## Table of defect formation energy, density of states near the Fermi level and maximum shift of a host atom for point defects in crystals that contain germanium

The defect formation energy, density of states near the Fermi level and maximum shift of a host atom were calculated for 14 point defects in crystals that contain germanium. The method is PBEsol. The program is the unnamed code.

| crystal | crystal structure | defect | defect formation energy (eV) | DOS within 0.4 eV of the Fermi level (states/eV per atom) | max. shift of a host atom (Å) |
|---|---|---|---|---|---|
| LaCuAuGe2 | I-4m2 | Au-on-La antisite, cell of 25 atoms | 4.55 | 0.33 | 0.4 |
| Ti8Si7Ge | C2/m | Si vacancy (site 4 of 5), cell of 31 atoms | 2.31 | 0.67 | 0.1 |
| ZrPtGe2 | Pmn2_1 | Pt vacancy, cell of 31 atoms | 1.70 | 0.38 | 0.2 |
| TiNbGe4 | F222 | O interstitial, cell of 37 atoms | -0.18 | 0.37 | 0.4 |
| W4Si5Ge3 | Cm | Ge vacancy (site 1 of 3), cell of 35 atoms | 1.82 | 0.29 | 0.2 |
| Fe6Ge2B | P-62m | Fe vacancy (13-fold site), cell of 26 atoms | 0.95 | 0.69 | 0.1 |
| ZnNi2Ge | Heusler | Ni-on-Zn antisite, cell of 32 atoms | 0.00 | 0.53 | 0.1 |
| PdPtGe | Pm | Pt-on-Pd antisite (site 1 of 3), cell of 27 atoms | 0.38 | 0.23 | 0.1 |
| Ge | R-3 | Ge vacancy (site 2 of 2), cell of 31 atoms | 1.31 | 0.23 | 0.7 |
| Si2Ge3Sn | P3m1 | Sn-on-Ge antisite (next to 1 Si and 3 Sn), cell of 24 atoms | 0.62 | 0.12 | 0.2 |
| Si2GeC | P3m1 | Ge-on-Si antisite (4-fold site), cell of 36 atoms | 0.54 | 0.23 | 0.1 |
| Zr2V2SiGe | P4mm | Ge-on-Zr antisite (5-fold site), cell of 24 atoms | 3.41 | 0.59 | 0.2 |
| SrGeO3 | cubic perovskite | O vacancy, cell of 39 atoms | 3.86 | 0.01 | 0.2 |
| Ti3NbSi3Ge | Pm | H interstitial, cell of 33 atoms | 0.03 | 0.55 | 0.5 |

The defect formation energy and the maximum shift of a host atom show no clear relation in this table. The defect formation energy ranges from -0.18 eV for the O interstitial in TiNbGe4 to 4.55 eV for the Au-on-La antisite in LaCuAuGe2.

The defects are neutral. Their energies are for atoms exchanged with the pure elements.